Results for crystals of space group P-6m2 that contain nitrogen: calculated mean nearest-neighbour distance and density

Calculations with rev-vdW-DF2 in CP2K provided the mean nearest-neighbour distance and density of 15 crystals of space group P-6m2 that contain nitrogen, which are presented in the following table. It should be added that the mean atomic mass follows from the formula alone and is not an outcome of the calculations.

| crystal | mean nearest-neighbour distance (Å) | mean atomic mass (u) | density (g/cm³) |
|---|---|---|---|
| Ta4WN5 | 2.21 | 97.77 | 15.284 |
| TaNbN2 | 2.22 | 75.47 | 11.603 |
| ScNbI2N2 | 2.30 | 69.95 | 5.742 |
| In2PN | 2.35 | 68.66 | 5.220 |
| Ga2PN | 2.12 | 46.11 | 4.242 |
| Al2B2SbN3 | 2.18 | 29.92 | 3.470 |
| B2AsN | 1.76 | 27.64 | 3.427 |
| AlN | 1.82 | 20.49 | 2.779 |
| Al2B2AsN3 | 1.90 | 24.07 | 2.538 |
| Al2PN | 2.11 | 24.74 | 2.451 |
| BN | 1.45 | 12.41 | 2.315 |
| AlBPN | 1.83 | 20.69 | 2.308 |
| B2PN | 1.69 | 16.65 | 2.267 |
| Al2B2PN3 | 1.85 | 18.57 | 2.034 |
| CaScH2N | 2.18 | 20.21 | 1.811 |

With a mean nearest-neighbour distance of 2.35 Å, In2PN stands at the top of the set. BN stands at the bottom, with 1.45 Å. The data suggest a general tendency: where the mean atomic mass is higher, the mean nearest-neighbour distance is usually larger too.

An exception is B2AsN. Its mean atomic mass (27.64 u) is higher than that of CaScH2N (20.21 u), yet its mean nearest-neighbour distance, 1.76 Å, is smaller than the 2.18 Å of CaScH2N. Along the series Al2B2PN3 1.85 Å, Al2B2AsN3 1.90 Å, Al2B2SbN3 2.18 Å, in which one element moves down a group of the periodic table, the mean nearest-neighbour distance rises at each step.